## Calculated values of lattice parameter c and formation energy for a set of crystals of the NiAs type

We ran LDA calculations in VASP for 14 crystals of the NiAs type, and the table shows the resulting lattice parameter c and formation energy.

| crystal | c (Å) | formation energy (eV/atom) |
|---|---|---|
| PbC | 6.1800 | 1.9502 |
| GeSn | 6.9948 | 0.1601 |
| CoBi | 5.2154 | 0.1227 |
| CuSn | 4.9356 | -0.0656 |
| SbI | 10.0647 | -0.0662 |
| AlI | 8.5802 | -0.2077 |
| CoSb | 5.0887 | -0.2681 |
| NiGe | 4.8252 | -0.3594 |
| CoAs | 4.9126 | -0.3916 |
| AlP | 5.7306 | -0.4270 |
| PdSi | 5.3198 | -0.4736 |
| FeSi | 6.9022 | -0.5296 |
| InI | 8.5316 | -0.6102 |
| CoP | 4.7768 | -0.6799 |

Among the crystals in the table, PbC has the highest formation energy at 1.9502 eV/atom, and CoP has the lowest at -0.6799 eV/atom. Knowing the lattice parameter c of a crystal here tells you little about its formation energy. Along CoP -0.6799 eV/atom, CoAs -0.3916 eV/atom, CoSb -0.2681 eV/atom, CoBi 0.1227 eV/atom, where one element descends its group, the formation energy climbs steadily from one member to the next.